# Calculated minimum direct gap, effective electron mass and effective hole mass of crystals of two elements

SIESTA 5.4.2 was used with PBEsol to calculate the minimum direct gap, effective electron mass and effective hole mass of the 6 crystals of two elements tabulated below. The crystal structures had been relaxed beforehand with r2SCAN, not with the method used for these calculations. Please note that the mean atomic mass is fixed by the formula alone and is not one of the calculated quantities.

| crystal | minimum direct gap (eV) | electron mass (mₑ) | hole mass (mₑ) | mean atomic mass (u) |
|---|---|---|---|---|
| Ga2Se3 (Cc) | 1.136 | 0.140 | 0.33 | 75 |
| TiO2 (I4_1/amd) | 2.402 | 0.550 | 1.38 | 27 |
| HfO2 (Pca2_1) | 4.491 | 1.764 | 1.82 | 70 |
| Ta2O5 (Cm) | 3.050 | 2.277 | 2.16 | 63 |
| TiO2 (C2/m) | 2.925 | 1.988 | 3.73 | 27 |
| Al2O3 (Pna2_1) | 4.989 | 0.375 | 3.97 | 20 |

There is a broad tendency for a larger effective hole mass to go with a larger minimum direct gap. One counter-example is TiO2 (C2/m), whose effective hole mass of 3.73 mₑ is larger than the 1.82 mₑ of HfO2. Even so, its minimum direct gap is smaller, at 2.925 eV compared with 4.491 eV. Of the crystals listed, Ga2Se3 has the smallest effective hole mass (0.33 mₑ) and Al2O3 the largest (3.97 mₑ).